# Films that contain sodium, calculated ionisation energy, band gap and electron affinity

The ionisation energy, band gap and electron affinity shown here for 10 films that contain sodium are calculated values. VASP was used, with HSE06 as the method. All structures had been relaxed beforehand, with r2SCAN.

| crystal | crystal structure | film | ionisation energy (eV) | band gap (eV) | electron affinity (eV) |
|---|---|---|---|---|---|
| NaBiO3(11-20) | R-3 | 11.2 Å | 8.158 | 2.4 | 5.775 |
| NaIO4(001) | I4_1/a | 11.7 Å | 9.585 | 4.0 | 5.548 |
| NaSbO3(11-20) | R-3 | 10.7 Å | 8.253 | 3.8 | 4.436 |
| NaCdSb(010) | Pnma | 11.8 Å | 4.246 | 0.8 | 3.476 |
| NaCuSe(100) | P4/nmm | 10.1 Å | 4.196 | 1.1 | 3.084 |
| Na3In2CoO6(010) | C2/m | 9.4 Å | 5.596 | 2.8 | 2.785 |
| NaSb(001) | P2_1/c | 16.4 Å | 3.820 | 1.3 | 2.512 |
| NaYbS2(11-20) | R-3m | 7.7 Å | 5.742 | 3.6 | 2.154 |
| NaI(001) | rock salt | 12.8 Å | 6.693 | 4.8 | 1.915 |
| CsNa2Bi(110) | Heusler | 5.7 Å | 2.184 | 0.4 | 1.766 |

The largest band gap in the table is found for NaI(001) (4.8 eV), the smallest for CsNa2Bi(110) (0.4 eV). A tendency can be seen for the ionisation energy to be higher in crystals whose band gap is larger. NaSb(001) and NaCdSb(010) go against this. Although the band gap of NaSb(001) (1.3 eV) is larger than that of NaCdSb(010) (0.8 eV), a lower ionisation energy is obtained for NaSb(001): 3.820 eV against 4.246 eV. For NaYbS2(11-20) and NaBiO3(11-20), too, the tendency does not hold. The band gap of NaYbS2(11-20) is larger (3.6 eV against 2.4 eV), but an ionisation energy of 5.742 eV is calculated for NaYbS2(11-20), which is lower than the 8.158 eV obtained for NaBiO3(11-20).